# Calculated defect formation energy and density of states near the Fermi level of point defects in crystals that contain cobalt

Listed here are 8 point defects in crystals that contain cobalt with their defect formation energy and density of states near the Fermi level, each obtained from a PBEsol calculation in Quantum ESPRESSO 7.5.

| crystal | crystal structure | defect | defect formation energy (eV) | DOS within 0.4 eV of the Fermi level (states/eV per atom) |
|---|---|---|---|---|
| NbCo2 | cubic Laves | Nb-on-Co antisite, cell of 24 atoms | 1.3 | 1.4 |
| CoNi3 | Cmmm | Ni vacancy (next to 2 Co and 10 Ni), cell of 31 atoms | 1.7 | 1.3 |
| TiTaAl3Co3 | P-4m2 | Ti-on-Al antisite (next to 4 Al, 4 Co and 4 Ta), cell of 32 atoms | 0.3 | 1.0 |
| FeCo | Cmmm | Fe-on-Co antisite, cell of 32 atoms | −0.2 | 0.9 |
| Al2CoNi | Pmma | Al-on-Ni antisite, cell of 32 atoms | 1.5 | 0.5 |
| TiCo2NiSi5 | Imm2 | Ti vacancy, cell of 35 atoms | 2.9 | 0.4 |
| Al4CoNiRu2 | R-3m | Ni vacancy, cell of 31 atoms | 2.2 | 0.3 |
| CoNiSi4 | R-3m | Si-on-Ni antisite, cell of 24 atoms | 3.1 | 0.3 |

For defect formation energy, the range runs from −0.2 eV for the Fe-on-Co antisite in FeCo up to 3.1 eV for the Si-on-Ni antisite in CoNiSi4. Looking across the table, density of states near the Fermi level tends to fall as defect formation energy rises, although the trend is not strict.

For the Nb-on-Co antisite in NbCo2 and the Fe-on-Co antisite in FeCo, things go the other way: the Nb-on-Co antisite in NbCo2 leads in defect formation energy with 1.3 eV against −0.2 eV, but its density of states near the Fermi level is higher, at 1.4 states/eV per atom compared with 0.9 states/eV per atom. For the rest of the table the mean defect formation energy is 0.5 eV, whereas the 5 crystals that contain nickel average 2.3 eV. In these results, defects are neutral and energies refer to atoms exchanged with the pure elements.